# Distance to the site's neighbours and change in volume per atom computed for a set of point defects in crystals that contain sulfur

Calculations with PET-OMat-S in UPET gave the distance to the site's neighbours and change in volume per atom of the 15 point defects in crystals that contain sulfur listed here.

| crystal | crystal structure | defect | mean distance to neighbours (Å) | change in volume (%) |
|---|---|---|---|---|
| KS | P-62m | 8.33% Br | 3.1973 | 3.33 |
| BaMo6S8 | R-3 | 8.33% Bi | 2.9828 | 5.01 |
| NaS | P-62m | 5.56% Cl | 2.8658 | 1.31 |
| ZnCd3Se2S2 | R3m | 12.5% Cl | 2.8363 | 1.63 |
| ZnS | P6_3mc | 25% Sb | 2.8133 | 9.56 |
| SrSnS3 | Pnma | Pb-doped, cell of 40 atoms | 2.7385 | 0.62 |
| Zn3Se2S | P3m1 | Cl-doped, cell of 24 atoms | 2.6639 | 2.73 |
| CdSbS2Cl | Pnma | 12.5% Se | 2.6447 | 0.01 |
| Ni3Pb2S2 | R-3m | Sb-doped, −1.5% biaxial strain in the (0001) plane, cell of 28 atoms | 2.6397 | -1.04 |
| Cd2SeS | P3m1 | P-doped, cell of 36 atoms | 2.4932 | -0.36 |
| PtS | P4_2/mmc | Cl-doped, cell of 32 atoms | 2.4109 | 0.47 |
| CuAsS | Pnma | 12.5% Zn | 2.4058 | 1.44 |
| Zn6Se5S | P3m1 | P-doped, cell of 48 atoms | 2.3173 | 0.35 |
| ZnBeS2 | P3m1 | As-doped, −3% biaxial strain in the (0001) plane, cell of 36 atoms | 2.2296 | 0.47 |
| Na5AuSO2 | P4/mmm | Zn-doped, cell of 36 atoms | 1.8061 | -0.12 |

The calculated change in volume per atom was largest for ZnS with 25% Sb (9.56 %) and smallest for Sb-doped Ni3Pb2S2 (-1.04 %). As a tendency, the change in volume per atom was larger for crystals with a larger distance to the site's neighbours.

One exception was Sb-doped Ni3Pb2S2: its distance to the site's neighbours was larger than that of As-doped ZnBeS2 (2.6397 Å against 2.2296 Å), yet its change in volume per atom was smaller (-1.04 % against 0.47 %). A further case was recorded for CdSbS2Cl with 12.5% Se and CuAsS with 12.5% Zn: although the distance to the site's neighbours of CdSbS2Cl with 12.5% Se (2.6447 Å) was larger than that of CuAsS with 12.5% Zn (2.4058 Å), the change in volume per atom of CdSbS2Cl with 12.5% Se (0.01 %) was smaller than that of CuAsS with 12.5% Zn (1.44 %). A similar distance to the site's neighbours did not mean a similar change in volume per atom: NaS with 5.56% Cl and ZnS with 25% Sb had 2.8658 Å and 2.8133 Å, yet 1.31 % and 9.56 %.